### Change in volume per atom and distance to the site's neighbours of point defects in crystals that contain silicon

Values of change in volume per atom and distance to the site's neighbours were computed with PBEsol in the unnamed plane-wave code for 10 point defects in crystals that contain silicon. They are listed below.

```
crystal     crystal structure                      defect  change in volume (%)  mean distance to neighbours (Å)
Ta2W2Si7Ge                 Cm                    14.3% As                 1.517                            2.674
CoSi                    P2_13                      25% Be                -3.120                            2.482
ZrHfTi2Si4                P-1  In-doped, cell of 32 atoms                 1.988                            2.757
AlSiP3                   Pnma  As-doped, cell of 40 atoms                 0.487                            2.356
Si3Ge4                   Imm2                    8.33% As                 0.598                            2.495
SiGe5N8                    Cc   O-doped, cell of 28 atoms                 1.917                            1.919
Si9Ge                     R3m                    2.78% As                 0.029                            2.430
W4MoSi10                 Fmmm  Re-doped, cell of 45 atoms                -0.240                            2.609
Mo5Si3                 I4/mcm  Ga-doped, cell of 32 atoms                 0.521                            2.589
HfSi2                    Cmcm                       5% Ga                 0.453                            2.716
```

The change in volume per atom is largest for In-doped ZrHfTi2Si4 (1.988 %) and smallest for CoSi with 25% Be (-3.120 %). Comparing the change in volume per atom with the distance to the site's neighbours for these crystals gives no clear relation.